**Crystals of three elements: calculated net spin moments per atom**

For 9 crystals of three elements, the net spin moments per atom given in the table were obtained from LDA calculations performed with GPAW. The geometries were taken from earlier relaxations performed with rev-vdW-DF2. Unlike the other columns, the mean atomic mass was obtained from the formula rather than from the calculations.

<table>
<tr><th>crystal</th><th>net moment per atom (μB)</th><th>mean atomic mass (u)</th></tr>
<tr><td>HfReTe4 (P3m1)</td><td>0.1</td><td>146</td></tr>
<tr><td>FeCuI4 (P2/m)</td><td>0.8</td><td>104</td></tr>
<tr><td>V4Te7Se (P3m1)</td><td>0.2</td><td>98</td></tr>
<tr><td>NbMnBr6 (P-31m)</td><td>0.5</td><td>78</td></tr>
<tr><td>MnBiS3 (C2/m)</td><td>0.0</td><td>72</td></tr>
<tr><td>NbReS4 (P-6m2)</td><td>0.0</td><td>68</td></tr>
<tr><td>Mn2PBr (P3m1)</td><td>0.1</td><td>55</td></tr>
<tr><td>NbMnS4 (Amm2)</td><td>0.0</td><td>46</td></tr>
<tr><td>FeClO (Pmmn)</td><td>1.2</td><td>36</td></tr>
</table>

The 3 crystals that contain sulfur have a mean net spin moment per atom of 0.0 μB, while the remaining ones average 0.5 μB. In this set of crystals, knowing the mean atomic mass gives little indication of the net spin moment per atom.